**Volume per atom and density of crystals of space group Pm**

Calculated data: volume per atom and density of 14 crystals of space group Pm. Method: PET-OMat-S. Program: UPET 0.3.1. The mean atomic mass is given for reference. It follows directly from the formula.

\begin{tabular}{lrrr}
\hline
crystal & volume per atom (Å³) & density (g/cm³) & mean atomic mass (u) \\
\hline
GaIn3SbAs3 & 29.823 & 5.295 & 95.09 \\
ScHf3Ti4Si8 & 16.175 & 6.394 & 62.29 \\
Hf3Ti2MoN6 & 10.777 & 10.416 & 67.60 \\
Mg2Sc2AlGaO8 & 11.337 & 3.800 & 25.94 \\
Zr4Pd3PtSiGe3 & 17.194 & 9.056 & 93.77 \\
CsRbCdSnI6 & 45.962 & 4.375 & 121.09 \\
Zn3Cd3Te2Se2S2 & 27.272 & 5.128 & 84.22 \\
Ga6Sb3As2P & 26.338 & 5.067 & 80.37 \\
Zr3TiAl3Si & 18.163 & 4.920 & 53.82 \\
GaIn3O6 & 12.952 & 6.541 & 51.02 \\
PdIr3Si3Ge & 15.071 & 11.568 & 105.00 \\
AlB3N4 & 7.700 & 3.112 & 14.43 \\
ZrHfNi2Si4 & 14.350 & 7.224 & 62.43 \\
Y4Sc2InBN8 & 14.146 & 5.012 & 42.70 \\
\hline
\end{tabular}

A higher mean atomic mass mostly goes with a larger volume per atom in this table. PdIr3Si3Ge goes against this: its mean atomic mass is higher than that of Ga6Sb3As2P (105.00 u against 80.37 u), yet its volume per atom is smaller (15.071 Å³ against 26.338 Å³).

Hf3Ti2MoN6 and Zr3TiAl3Si do not follow the trend either. The mean atomic mass of Hf3Ti2MoN6 (67.60 u) is higher than that of Zr3TiAl3Si (53.82 u), but the volume per atom of Hf3Ti2MoN6 (10.777 Å³) is smaller than the volume per atom of Zr3TiAl3Si (18.163 Å³). Volume per atom ranges from 7.700 Å³ for AlB3N4 to 45.962 Å³ for CsRbCdSnI6. Mean volume per atom: 10.874 Å³ for the 3 crystals that contain nitrogen, 21.331 Å³ for the rest.